### Crystals of space group P-3m1: elastic constant C13, transverse speed of sound, linear thermal expansion coefficient at 300 K and elastic constant C44

Listed below are elastic constant C13, transverse speed of sound, linear thermal expansion coefficient at 300 K and elastic constant C44 of 9 crystals of space group P-3m1. Every value was calculated with PET-OMAD-S using UPET.

```
crystal    C13 (GPa)  transverse speed of sound (km/s)  linear thermal expansion at 300 K (×10⁻⁶/K)  C44 (GPa)
Hf2TiN3          181                               3.6                                            8        195
ZrHf2C3          140                               3.8                                            5        179
ScIn2N3           94                               3.7                                           11         87
CdPb2SeS2         47                               1.7                                           23         32
TiAl              41                               3.9                                            0         60
SrZn2P2           36                               3.1                                           12         39
Pb3TeSe2          36                               1.7                                           24         43
SrCd2As2          30                               2.2                                           15         25
CsAu3Se2          10                               0.8                                           27         11
```

On the whole, the crystals with a higher elastic constant C13 are also those with a higher elastic constant C44, with some exceptions. CdPb2SeS2 runs against this: its elastic constant C13 is higher than that of Pb3TeSe2 (47 GPa against 36 GPa), yet its elastic constant C44, 32 GPa, is lower than the 43 GPa of Pb3TeSe2. Hf2TiN3 shows the highest elastic constant C13 here (181 GPa), CsAu3Se2 the lowest (10 GPa).